# Table of minimum optical phonon frequency, maximum zone-centre phonon frequency without LO shift, Poisson's ratio and Debye temperature, crystals of space group C2/c that contain oxygen

Here are minimum optical phonon frequency, maximum zone-centre phonon frequency without LO shift, Poisson's ratio and Debye temperature of 7 crystals of space group C2/c that contain oxygen. Every number comes from a rigid-ion Morse calculation in LAMMPS.

| crystal | min. optical phonon at Γ (cm⁻¹) | max. phonon at Γ, no LO shift (cm⁻¹) | Poisson's ratio | elastic Debye temperature (K) |
|---|---|---|---|---|
| Ba2MnO3 | 39.93 | 629.0 | 0.30 | 275.99 |
| Sr2MnO3 | 36.36 | 658.6 | 0.33 | 297.81 |
| MgTiO3 | 115.57 | 843.0 | 0.26 | 506.34 |
| SrCoGe2O6 | 75.41 | 951.1 | 0.30 | 398.31 |
| SrZnSi2O6 | 82.17 | 958.6 | 0.28 | 529.10 |
| SrNiSi2O6 | 84.88 | 959.4 | 0.27 | 550.68 |
| ZrSi2O6 | 139.28 | 1031.8 | 0.27 | 633.67 |

Crystals with a higher Poisson's ratio tend to have a lower minimum optical phonon frequency, though not without exceptions. ZrSi2O6 and MgTiO3 do not fit the tendency. The Poisson's ratio of ZrSi2O6 is higher (0.27 against 0.26), while its minimum optical phonon frequency is higher (139.28 cm⁻¹ against 115.57 cm⁻¹). Mean Poisson's ratio: 0.27 for the 3 crystals that contain silicon, 0.30 for the remaining ones.